# Maximum gap near the Fermi level and maximum shift of a host atom of oxygen interstitials, calculated values

I computed the maximum gap near the Fermi level and maximum shift of a host atom for 9 oxygen interstitials with PBEsol, using VASP, and collect the results in the following table.

<table>
<tr><th>crystal</th><th>crystal structure</th><th>defect</th><th>max. gap near the Fermi level (eV)</th><th>max. shift of a host atom (Å)</th></tr>
<tr><td>Y3InN4</td><td>Cmmm</td><td>O interstitial, cell of 33 atoms</td><td>0.832</td><td>0.4</td></tr>
<tr><td>ZnTe</td><td>wurtzite</td><td>O interstitial, cell of 37 atoms</td><td>1.293</td><td>0.5</td></tr>
<tr><td>SiO2</td><td>P3_121</td><td>O interstitial, cell of 28 atoms</td><td>4.640</td><td>0.6</td></tr>
<tr><td>MgGa2O4</td><td>spinel</td><td>O interstitial, cell of 29 atoms</td><td>2.377</td><td>0.7</td></tr>
<tr><td>AlP</td><td>Imm2</td><td>O interstitial, −1% biaxial strain in the (110) plane, cell of 33 atoms</td><td>1.211</td><td>0.5</td></tr>
<tr><td>Sr2ZrHfO6</td><td>C2/m</td><td>O interstitial, cell of 31 atoms</td><td>3.777</td><td>0.8</td></tr>
<tr><td>In2SiGeO7</td><td>Cm</td><td>O interstitial, cell of 34 atoms</td><td>2.040</td><td>0.6</td></tr>
<tr><td>ZrHf2TiO8</td><td>P-42m</td><td>O interstitial, cell of 25 atoms</td><td>3.125</td><td>0.7</td></tr>
<tr><td>WO3</td><td>ReO3 type</td><td>O interstitial, cell of 33 atoms</td><td>0.468</td><td>0.0</td></tr>
</table>

Crystals with a larger maximum gap near the Fermi level mostly have a larger maximum shift of a host atom as well. I note an exception in the O interstitial in SiO2 and the O interstitial in MgGa2O4: the O interstitial in SiO2 has the larger maximum gap near the Fermi level (4.640 eV, against 2.377 eV for the O interstitial in MgGa2O4), while its maximum shift of a host atom of 0.6 Å is smaller than the 0.7 Å of the O interstitial in MgGa2O4. In this table the O interstitial in SiO2 has the largest maximum gap near the Fermi level, 4.640 eV, and the O interstitial in WO3 the smallest, 0.468 eV. Averaged over the 6 crystals that contain oxygen, the maximum gap near the Fermi level is 2.738 eV. The remaining crystals average 1.112 eV.